# Calculated lattice parameter a and effective electron mass of crystals of space group Fd-3m that contain oxygen

The lattice parameter a and effective electron mass of 6 crystals of space group Fd-3m that contain oxygen are listed below. They were computed with GPAW 26.7.0, using r2SCAN. The mean atomic mass follows directly from the formula. No calculation is needed for it.

```
crystal   a (Å)  electron mass (mₑ)  mean atomic mass (u)
Sn2Bi2O7  10.62                 0.4                 69.76
SnO2       8.80                 0.3                 50.24
GeO2       7.96                 0.3                 34.88
La2Ti2O7  10.44                 1.0                 44.14
SiO2       7.44                 0.6                 20.03
TiO2       8.36                 1.0                 26.62
```

The lattice parameter a ranges from 7.44 Å for SiO2 to 10.62 Å for Sn2Bi2O7. The table shows a link between the two properties. A larger lattice parameter a mostly comes with a higher mean atomic mass. The tendency fails for La2Ti2O7 and SnO2. Of the two, La2Ti2O7 has the larger lattice parameter a, with 10.44 Å against 8.80 Å. But the mean atomic mass of La2Ti2O7 is lower: 44.14 u against 50.24 u.